# Transverse speed of sound, elastic constant C44 and lattice parameter a for a set of crystals of space group Im-3

Please find below the transverse speed of sound, elastic constant C44 and lattice parameter a of 9 crystals of space group Im-3, which I calculated with MACE-MPA-0 in MACE 0.3.16. I should add that the mean atomic mass comes from the formula, not from the calculations.

| crystal | transverse speed of sound (km/s) | C44 (GPa) | mean atomic mass (u) | a (Å) |
|---|---|---|---|---|
| CaCu3Os4O12 | 2.4 | 34.88 | 59 | 7.538 |
| Hf4Cd3SnO12 | 3.0 | 69.11 | 68 | 8.062 |
| Hf4Zn3SnO12 | 3.1 | 61.76 | 61 | 7.867 |
| YOs4P12 | 3.7 | 91.34 | 72 | 8.086 |
| Hf4Hg3SnO12 | 2.4 | 44.01 | 81 | 8.118 |
| Hf4Cu3SnO12 | 3.2 | 72.00 | 61 | 7.808 |
| SrCu7O12 | 3.0 | 55.23 | 36 | 7.397 |
| Zr4Zn3SnO12 | 3.3 | 50.66 | 44 | 7.949 |
| Mg3Hf4SnO12 | 3.5 | 79.93 | 55 | 7.852 |

- The elastic constant C44 ranges from 34.88 GPa for CaCu3Os4O12 to 91.34 GPa for YOs4P12.
- Crystals with a higher elastic constant C44 tend, on the whole, to have a higher transverse speed of sound as well.
- For Hf4Cd3SnO12 and Zr4Zn3SnO12 the tendency is reversed. The elastic constant C44 is 69.11 GPa for Hf4Cd3SnO12 and 50.66 GPa for Zr4Zn3SnO12, while the transverse speed of sound is 3.0 km/s and 3.3 km/s, so that the transverse speed of sound of Hf4Cd3SnO12 is lower despite its higher elastic constant C44.
- The series Hf4Zn3SnO12 61.76 GPa, Hf4Cd3SnO12 69.11 GPa, Hf4Hg3SnO12 44.01 GPa varies a single element down its group, but the elastic constant C44 rises at some steps and falls at others.